## Summary of maximum shift of a host atom, density of states near the Fermi level and defect formation energy for point defects in crystals that contain carbon

For 9 point defects in crystals that contain carbon we calculated the maximum shift of a host atom, density of states near the Fermi level and defect formation energy with r2SCAN, running VASP 6.6.1, and the results are summarised below.

| crystal | crystal structure | defect | max. shift of a host atom (Å) | DOS within 0.4 eV of the Fermi level (states/eV per atom) | defect formation energy (eV) |
|---|---|---|---|---|---|
| Si3C | P-4m2 | Si vacancy (next to 4 Si), cell of 31 atoms | 0.4 | 0.07 | −0.34 |
| Si4GeC3 | Pmm2 | Cu interstitial, cell of 33 atoms | 0.6 | 0.08 | 3.00 |
| Si2GeC | R3m | C vacancy, cell of 27 atoms | 1.5 | 0.16 | −0.59 |
| WMo2C3 | P-6m2 | N interstitial, cell of 25 atoms | 0.6 | 0.17 | 3.84 |
| Ta3Nb2C5 | C2/m | Ta vacancy (site 2 of 2), cell of 29 atoms | 0.2 | 0.26 | 3.69 |
| Zr2TaC2N | I4/mmm | N vacancy, cell of 29 atoms | 0.1 | 0.26 | 2.43 |
| ZrTa4C5 | R-3m | Zr vacancy, cell of 39 atoms | 0.1 | 0.26 | 5.88 |
| Zr2HfAlC4 | Pmmm | Zr-on-Hf antisite, cell of 32 atoms | 0.0 | 0.36 | 0.24 |
| TiAlWC | P-6m2 | Al vacancy (next to 6 Al and 6 W), cell of 31 atoms | 0.0 | 0.44 | 2.15 |

The Al vacancy in TiAlWC has the highest density of states near the Fermi level in the table (0.44 states/eV per atom), and the Si vacancy in Si3C the lowest density of states near the Fermi level (0.07 states/eV per atom). In most cases a crystal with a larger maximum shift of a host atom has a lower density of states near the Fermi level. Compare the C vacancy in Si2GeC and the Si vacancy in Si3C: 1.5 Å against 0.4 Å for the maximum shift of a host atom, but 0.16 states/eV per atom against 0.07 states/eV per atom for the density of states near the Fermi level, so the density of states near the Fermi level of the C vacancy in Si2GeC is higher despite its larger maximum shift of a host atom. The 3 crystals that contain silicon have a mean density of states near the Fermi level of 0.10 states/eV per atom, against 0.29 states/eV per atom for the rest. All defects are neutral, with energies given for atoms exchanged with the pure elements.